The band gap, effective electron mass and volume per atom of crystals of space group R3m

In the following table I have gathered the band gap, effective electron mass and volume per atom of 19 crystals of space group R3m, which were obtained from PBEsol calculations carried out in VASP 6.6.1. However, such calculations say nothing about whether all of these crystals can be made, and some exist only as theoretical structures.

```json
[
  {"crystal": "Ti2GeSnO8", "band gap (eV)": 3.66, "electron mass (mₑ)": 1.76, "volume per atom (Å³)": 24.5},
  {"crystal": "Zr4NiPt3Ge4", "band gap (eV)": 0.89, "electron mass (mₑ)": 1.25, "volume per atom (Å³)": 18.6},
  {"crystal": "Hf2CoAuSn2", "band gap (eV)": 0.78, "electron mass (mₑ)": 1.02, "volume per atom (Å³)": 19.9},
  {"crystal": "ZnPbS2", "band gap (eV)": 0.63, "electron mass (mₑ)": 0.48, "volume per atom (Å³)": 25.5},
  {"crystal": "HfSi2N4", "band gap (eV)": 2.40, "electron mass (mₑ)": 0.45, "volume per atom (Å³)": 10.1},
  {"crystal": "MnInF3", "band gap (eV)": 1.07, "electron mass (mₑ)": 0.42, "volume per atom (Å³)": 15.0},
  {"crystal": "Ge2SiN4", "band gap (eV)": 1.90, "electron mass (mₑ)": 0.37, "volume per atom (Å³)": 9.4},
  {"crystal": "Si2GeN4", "band gap (eV)": 2.52, "electron mass (mₑ)": 0.37, "volume per atom (Å³)": 8.8},
  {"crystal": "Cs3Rb5O4", "band gap (eV)": 0.55, "electron mass (mₑ)": 0.35, "volume per atom (Å³)": 32.4},
  {"crystal": "Al3B2P5", "band gap (eV)": 0.68, "electron mass (mₑ)": 0.35, "volume per atom (Å³)": 16.8},
  {"crystal": "SrSnNCl", "band gap (eV)": 1.58, "electron mass (mₑ)": 0.31, "volume per atom (Å³)": 22.1},
  {"crystal": "Mg2SbCl", "band gap (eV)": 0.55, "electron mass (mₑ)": 0.29, "volume per atom (Å³)": 25.3},
  {"crystal": "SrZnTeSe", "band gap (eV)": 0.97, "electron mass (mₑ)": 0.28, "volume per atom (Å³)": 26.6},
  {"crystal": "MgGaInO4", "band gap (eV)": 2.07, "electron mass (mₑ)": 0.24, "volume per atom (Å³)": 11.7},
  {"crystal": "RbK2Au3Sb2", "band gap (eV)": 0.99, "electron mass (mₑ)": 0.23, "volume per atom (Å³)": 30.5},
  {"crystal": "AlCdPS", "band gap (eV)": 1.79, "electron mass (mₑ)": 0.17, "volume per atom (Å³)": 22.2},
  {"crystal": "Al5Sb3AsP", "band gap (eV)": 0.30, "electron mass (mₑ)": 0.12, "volume per atom (Å³)": 26.1},
  {"crystal": "Al5Sb3As2", "band gap (eV)": 0.37, "electron mass (mₑ)": 0.09, "volume per atom (Å³)": 26.7},
  {"crystal": "Cd8TeSe4S3", "band gap (eV)": 0.39, "electron mass (mₑ)": 0.06, "volume per atom (Å³)": 27.6}
]
```

At 3.66 eV, the band gap of Ti2GeSnO8 is the largest in the table, whereas Al5Sb3AsP has the smallest band gap, with 0.30 eV. There is a tendency in the table for a larger volume per atom to go together with a smaller band gap, even if not every crystal fits it. Ti2GeSnO8 does not follow this trend, however: its volume per atom is larger than that of MnInF3 (24.5 Å³ against 15.0 Å³), yet its band gap, 3.66 eV, is larger than the 1.07 eV of MnInF3. Likewise, when RbK2Au3Sb2 is compared with Mg2SbCl, the volume per atom is larger for RbK2Au3Sb2 (30.5 Å³ rather than 25.3 Å³), and yet its band gap is larger (0.99 eV rather than 0.55 eV). A mean band gap of 2.24 eV is found for the 4 crystals that contain germanium, against 1.01 eV for all the others.